This table holds calculated values for 13 crystals of four elements. It gives their mean nearest-neighbour distance, formation energy and effective electron mass. LDA in SIESTA was used.

```
crystal             mean nearest-neighbour distance (Å)  formation energy (eV/atom)  electron mass (mₑ)
Sr2ZrTiO6 (P4/mmm)                                 2.12                     -3.7283               0.543
Ba3CaTa2O9 (P-3m1)                                 2.16                     -3.5949               0.583
Zr2BrN2Cl (R3m)                                    2.34                     -2.2931               0.870
MgZn2CdO4 (Amm2)                                   1.97                     -1.8832               0.184
Al2Ga5InS8 (P3m1)                                  2.35                     -0.8680               0.590
MgCd3Se2S2 (Amm2)                                  2.50                     -0.8115               0.118
ZnAlGaSe4 (I-4)                                    2.41                     -0.7032               0.152
GaIn3Se2S2 (P3m1)                                  2.54                     -0.5715               0.094
Ga3AsPN (P2_1)                                     2.10                     -0.4535               0.114
ZnInPS (R3m)                                       2.38                     -0.4445               0.113
Al2In4As3P3 (Cm)                                   2.48                     -0.3150               0.069
BeCd2HgTe4 (Pmm2)                                  2.61                     -0.1931               0.073
Al3B2As3P2 (R3m)                                   2.19                     -0.1850               0.359
```

The formation energy and the effective electron mass tend to move in opposite directions. A higher formation energy mostly goes with a smaller effective electron mass. Compare Al3B2As3P2 and GaIn3Se2S2. Al3B2As3P2 has a higher formation energy, -0.1850 eV/atom against -0.5715 eV/atom. Yet its effective electron mass is larger, 0.359 mₑ against 0.094 mₑ. The largest value of the formation energy is -0.1850 eV/atom, for Al3B2As3P2. The smallest is -3.7283 eV/atom, for Sr2ZrTiO6.